The table lists the Fermi velocity, volume per atom and lattice parameter c of 8 crystals of the WC type that contain copper. All values were calculated with LDA in VASP 6.6.1.

```
crystal  mean Fermi velocity (×10⁵ m/s)  volume per atom (Å³)  c (Å)
NbCu                                5.2                  14.4   4.57
TaCu                                4.9                  14.6   4.51
TiCu                                3.0                  13.2   4.49
CuMo                                5.8                  13.4   4.46
CuIr                                3.1                  12.8   4.24
CuRh                                2.7                  12.4   4.22
CoCu                                2.8                  10.5   4.11
AlCu                                8.2                  12.9   3.99
```

Crystals with a larger volume per atom mostly have a larger lattice parameter c as well. This is a trend, not a strict rule. AlCu does not fit the trend when compared with CuRh. It has the larger volume per atom of the two (12.9 Å³ and 12.4 Å³). However, its lattice parameter c is smaller (3.99 Å and 4.22 Å). NbCu has the largest lattice parameter c in the table, at 4.57 Å. AlCu has the smallest lattice parameter c, at 3.99 Å.